The table lists the basal-plane lattice thermal conductivity at 300 K and shear modulus of 10 crystals that contain germanium, calculated with PBEsol in the unnamed code.

\begin{tabular}{lrrr}
\hline
crystal & structure & basal-plane lattice thermal conductivity at 300 K (W/(m K)) & shear modulus (GPa) \\
\hline
HfGe2SnO8 & I-4 & 7.27 & 75.3 \\
CdGeAs2 & I-42d & 6.56 & 28.7 \\
Ge11Pb3 & R3m & 6.75 & 28.1 \\
SiGe5N8 & R-3m & 48.01 & 178.7 \\
MgCu2GeTe4 & I-42m & 5.75 & 19.5 \\
Hg2GeSnAs4 & I-4 & 1.45 & 26.1 \\
CdAg2GeTe4 & I-42m & 1.39 & 14.1 \\
ZnAg2GeTe4 & I-4 & 2.10 & 17.3 \\
Si3Ge3N8 & R-3m & 47.00 & 209.2 \\
CuGeAsS & R3m & 18.71 & 35.9 \\
\hline
\end{tabular}

In most cases, the basal-plane lattice thermal conductivity at 300 K is higher where the shear modulus is higher. One case against the trend: for HfGe2SnO8 the shear modulus is 75.3 GPa and the basal-plane lattice thermal conductivity at 300 K is 7.27 W/(m K), for CuGeAsS the shear modulus is 35.9 GPa and the basal-plane lattice thermal conductivity at 300 K is 18.71 W/(m K). The higher shear modulus here comes with the lower basal-plane lattice thermal conductivity at 300 K. Of all entries, SiGe5N8 shows the highest basal-plane lattice thermal conductivity at 300 K (48.01 W/(m K)) and CdAg2GeTe4 the lowest basal-plane lattice thermal conductivity at 300 K (1.39 W/(m K)). Mean basal-plane lattice thermal conductivity at 300 K: 3.08 W/(m K) for the 3 crystals that contain tellurium, 19.39 W/(m K) for the rest.

Caveat: makeability is not tested here, and some of these crystals exist only on paper.